Calculations with PBEsol in VASP supply the surface energy relative to the bulk and H2, ionisation energy and minimum direct gap of the 11 films that contain germanium shown below.

```
crystal          crystal structure              film  surface energy against bulk and H2 (J/m²)  ionisation energy (eV)  minimum direct gap (eV)
Si4GeSn(010)                  Imm2  12.0 Å, H-capped                                        0.2                     4.1                     0.38
Si5Ge(100)                   I-4m2   7.7 Å, H-capped                                        0.2                     4.7                     1.07
Si3Ge(100)                    C2/m  19.0 Å, H-capped                                        0.2                     4.6                     0.76
Si2Ge3Sn(010)                 Imm2   6.1 Å, H-capped                                        0.2                     4.2                     1.02
SiGe2(11-20)                  P3m1   5.9 Å, H-capped                                        0.3                     4.6                     1.44
SiGe2Sn3(11-20)               P3m1   4.3 Å, H-capped                                        0.3                     5.0                     1.83
SiGe3(10-10)                P6_3mc  13.7 Å, H-capped                                        0.3                     4.3                     0.56
GeSn(11-20)                   R-3m   6.5 Å, H-capped                                        0.3                     4.7                     0.98
Ge3Sn(11-20)                  P3m1   6.2 Å, H-capped                                        0.3                     5.0                     1.90
SiGe4(100)                    C2/m   5.7 Å, H-capped                                        0.4                     4.9                     1.62
SiGe(010)                     Ama2  11.1 Å, H-capped                                        0.5                     4.7                     0.99
```

As a rule, the minimum direct gap and the ionisation energy rise together in this table, although individual crystals may depart from this. The tendency does not hold for Si2Ge3Sn(010) and Si3Ge(100). With a minimum direct gap of 1.02 eV, Si2Ge3Sn(010) lies above Si3Ge(100) at 0.76 eV, yet the ionisation energy of Si2Ge3Sn(010) is lower, with 4.2 eV against 4.6 eV. The minimum direct gap ranges from 0.38 eV for Si4GeSn(010) to 1.90 eV for Ge3Sn(11-20).